Computed band gap and effective electron mass of crystals that contain zirconium

This entry collects band gap and effective electron mass of 6 crystals that contain zirconium, each obtained with r2SCAN in VASP.

| crystal | structure | band gap (eV) | electron mass (mₑ) |
|---|---|---|---|
| Zr3Si5C8 | P-4 | 0.669 | 0.498 |
| Sr3Zr2PbO9 | P4/mmm | 1.588 | 0.374 |
| ZrSi3GeSnN8 | R3m | 1.407 | 0.225 |
| BaSrZrHfO6 | P2/m | 3.912 | 0.539 |
| ZrHf2SiO8 | R3m | 2.881 | 1.324 |
| ZrHfSiO6 | P3m1 | 2.886 | 1.559 |

- The band gap of BaSrZrHfO6, 3.912 eV, is the largest band gap listed, while that of Zr3Si5C8, 0.669 eV, is the smallest band gap.
- Where the band gap is larger, the effective electron mass is mostly larger too.
- The tendency does not hold for Sr3Zr2PbO9 and Zr3Si5C8. With a larger band gap (1.588 eV against 0.669 eV), Sr3Zr2PbO9 still has a smaller effective electron mass (0.374 mₑ against 0.498 mₑ).
- The mean band gap is 3.226 eV for the 3 crystals that contain hafnium and 1.221 eV for all others.